Crystals of three elements: elastic constant C11, elastic constant C12 and volume per atom

Calculations with PET-MAD-S 1.6 in UPET provide the elastic constant C11, elastic constant C12 and volume per atom of the 11 crystals of three elements shown in the table below. Of the quantities listed, only the mean atomic mass is independent of the calculations, since it is fixed by the formula.

```
crystal                    C11 (GPa)  C12 (GPa)  volume per atom (Å³)  mean atomic mass (u)
Ge2SnPb3 (P3m1)                 67.0         31                 34.06                   148
Mg4Te3S (P-4m2)                 62.7         22                 30.59                    64
Pt2Bi3Sb (R-3)                 141.8         69                 25.10                   190
Si4Ge5Sn3 (P3m1)               110.9         42                 24.84                    69
Al7InP8 (R3m)                  144.9         48                 21.13                    34
CuSbS2 (P3m1)                  106.9         51                 20.52                    62
CuAu2Bi (Heusler)               75.8         99                 19.63                   167
Al5RhW2 (P4/mmm)               252.5        154                 14.85                    76
CsMgF3 (cubic perovskite)      113.9         54                 14.73                    43
Al3PN2 (P3m1)                  238.1         79                 13.17                    23
Ga2InN3 (P3m1)                 295.7        105                 12.75                    49
```

In general, the volume per atom decreases as the elastic constant C12 increases, although the correspondence is not strict. Pt2Bi3Sb departs from this tendency. Its elastic constant C12 is higher than that of Al7InP8 (69 GPa against 48 GPa), yet its volume per atom is larger (25.10 Å³ against 21.13 Å³). A mean elastic constant C12 of 94 GPa is found for the 3 crystals that contain aluminium, as against 59 GPa for the rest of the table.